Values: distance to the site's neighbours, substitution energy and change in volume per atom of 12 magnesium-doped crystals, obtained from PBEsol calculations run in the unnamed plane-wave code.

```
crystal	crystal structure	defect	mean distance to neighbours (Å)	substitution energy (eV)	change in volume (%)
PbS	rock salt	Mg-doped, cell of 32 atoms	2.7482	-1.3	-1.8
Y3Sc2InN6	P3m1	Mg-doped, cell of 36 atoms	2.3551	3.0	-1.3
CaNbPd6	P4/mmm	Mg-doped, cell of 32 atoms	2.8167	0.0	-1.3
CdS	wurtzite	Mg-doped, cell of 36 atoms	2.4558	-1.6	-0.5
ThInNi	P-62m	Mg-doped, cell of 27 atoms	3.0592	0.7	-0.3
ZnCdO2	P-4m2	Mg-doped, cell of 32 atoms	1.9838	-2.4	0.1
Ta2AgSb3	P-4m2	Mg-doped, cell of 24 atoms	2.8270	-0.3	0.3
GaIn2Sb3	P3m1	Mg-doped, cell of 24 atoms	2.7812	0.0	0.8
Al2GaN3	P3m1	Mg-doped, cell of 48 atoms	2.0276	3.2	0.9
TaGaCd2P4	Pmm2	Mg-doped, cell of 32 atoms	2.5446	0.3	1.1
GaCuTe2	I-42d	Mg-doped, +2% biaxial strain in the (001) plane, cell of 32 atoms	2.7683	-0.5	2.1
KNi2Se2	I4/mmm	Mg-doped, cell of 25 atoms	2.5318	-1.2	3.0
```

At the extremes of change in volume per atom stand Mg-doped KNi2Se2 with 3.0 % and Mg-doped PbS with -1.8 %. Sorting by distance to the site's neighbours gives no clear order in change in volume per atom. With distance to the site's neighbours 2.7482 Å for Mg-doped PbS and 2.7812 Å for Mg-doped GaIn2Sb3, the two are close, yet their changes in volume per atom differ clearly: -1.8 % against 0.8 %. The 4 crystals that contain gallium have a mean change in volume per atom of 1.2 %, the others one of -0.2 %.